Minimum direct gap, volume per atom, formation energy and density of crystals that contain oxygen

The following table holds calculated values. It gives the minimum direct gap, volume per atom, formation energy and density for 8 crystals that contain oxygen. The calculations used rev-vdW-DF2 in VASP 6.6.1.

| crystal | minimum direct gap (eV) | volume per atom (Å³) | formation energy (eV/atom) | density (g/cm³) |
|---|---|---|---|---|
| ScHO2 (R-3m) | 4.37 | 10.1 | -2.7182 | 3.21 |
| TiGeO4 (P-4m2) | 1.96 | 9.9 | -2.3769 | 5.14 |
| GeSnO2 (Pnma) | 2.36 | 16.6 | -1.3413 | 5.60 |
| LaScO3 (cubic perovskite) | 2.84 | 13.3 | -3.5994 | 5.79 |
| SnO (Pbcm) | 1.90 | 18.2 | -1.4115 | 6.16 |
| ZnCdGe2O4 (Cm) | 1.93 | 12.8 | -1.2627 | 6.29 |
| PbTiO3 (cubic perovskite) | 1.63 | 12.3 | -2.5336 | 8.19 |
| PbO (zinc blende) | 0.62 | 22.2 | -1.0232 | 8.35 |

The table shows a tendency. The density mostly falls as the minimum direct gap grows. LaScO3 and TiGeO4 go against this tendency. The minimum direct gap of LaScO3 is larger, at 2.84 eV against 1.96 eV. Yet its density is higher, at 5.79 g/cm³ against 5.14 g/cm³.